### Volume per atom, formation energy and maximum zone-centre phonon frequency without LO shift of crystals of space group P-6m2

These are calculated values, not measured ones: volume per atom, formation energy and maximum zone-centre phonon frequency without LO shift for 13 crystals of space group P-6m2, computed with rev-vdW-DF2 using CP2K.

| crystal | volume per atom (Å³) | formation energy (eV/atom) | max. phonon at Γ, no LO shift (cm⁻¹) |
|---|---|---|---|
| TaMoS4 | 18.5 | -1.1862 | 445.9 |
| ReSeS | 18.9 | -0.2498 | 341.4 |
| MoSeS | 19.3 | -0.8637 | 451.6 |
| TaMoSe2S2 | 20.0 | -0.9819 | 391.2 |
| TaSeS | 20.8 | -1.0526 | 388.6 |
| WMoSe4 | 20.9 | -0.5853 | 343.0 |
| TaSnS4 | 21.0 | -0.6613 | 377.6 |
| HfTaSe4 | 23.2 | -1.0175 | 245.4 |
| TaSnSe4 | 24.1 | -0.3865 | 224.2 |
| BaLiAs | 27.1 | -0.9809 | 352.4 |
| WSnTe4 | 29.5 | 0.0900 | 223.4 |
| BaLiSb | 32.0 | -0.9418 | 339.7 |
| BaLiBi | 34.1 | -0.8152 | 326.8 |

The maximum zone-centre phonon frequency without LO shift and the volume per atom tend to move in opposite directions in this table. The trend breaks for TaSeS and ReSeS. Although TaSeS has the higher maximum zone-centre phonon frequency without LO shift of the two (388.6 cm⁻¹ and 341.4 cm⁻¹), its volume per atom is larger, at 20.8 Å³ against 18.9 Å³. The comparison of BaLiSb with TaSnSe4 likewise goes against the trend. The maximum zone-centre phonon frequency without LO shift of BaLiSb is higher (339.7 cm⁻¹ vs. 224.2 cm⁻¹), yet the volume per atom of BaLiSb is larger (32.0 Å³ vs. 24.1 Å³).